Below are 7 point defects in crystals that contain selenium with their maximum shift of a host atom, maximum gap near the Fermi level, defect formation energy and outward shift of the neighbours, all computed at the PBE+D3(BJ) level using GPAW 26.7.0.

```
crystal  crystal structure                                                                                             defect  max. shift of a host atom (Å)  max. gap near the Fermi level (eV)  defect formation energy (eV)  mean outward shift of neighbours (Å)
WMoSe3S               P3m1                                                                 W-on-Mo antisite, cell of 24 atoms                          0.006                                0.71                         0.247                                  0.00
Mo2SeS3               P3m1                                                                 S-on-Se antisite, cell of 24 atoms                          0.020                                0.72                        -0.563                                 -0.02
HfSeS                 P2/m  Se-on-Hf antisite (next to 4 S and 2 Se), −3% biaxial strain in the (100) plane, cell of 24 atoms                          0.045                                0.23                         5.436                                 -0.03
Ga2SeS                P3m1                                                   Se-on-S antisite (site 2 of 4), cell of 48 atoms                          0.056                                1.01                         0.297                                  0.05
WMoSe4               P-6m2                             Mo vacancy, −1.6% biaxial strain in the (0001) plane, cell of 23 atoms                          0.085                                0.28                         5.176                                 -0.08
Ga4SeS3               Imm2                                                                       Se vacancy, cell of 31 atoms                          0.415                                0.57                         2.695                                 -0.13
GaSe                   R3m               Ga vacancy (site 2 of 2), −1.5% biaxial strain in the (0001) plane, cell of 27 atoms                          1.277                                1.25                         1.242                                 -0.37
```

As the maximum gap near the Fermi level rises, the defect formation energy mostly drops, though not in every case. Compare the Ga vacancy in GaSe and the W-on-Mo antisite in WMoSe3S: the Ga vacancy in GaSe has the larger maximum gap near the Fermi level, 1.25 eV against 0.71 eV, yet its defect formation energy of 1.242 eV is higher than the 0.247 eV found for the W-on-Mo antisite in WMoSe3S. The 3 crystals that contain gallium have a mean maximum gap near the Fermi level of 0.94 eV, the others 0.48 eV. Of all entries, the Ga vacancy in GaSe has the largest maximum gap near the Fermi level, at 1.25 eV, and the Se-on-Hf antisite in HfSeS the smallest, at 0.23 eV.

Each defect is neutral, with its energy given for atoms exchanged with the pure elements.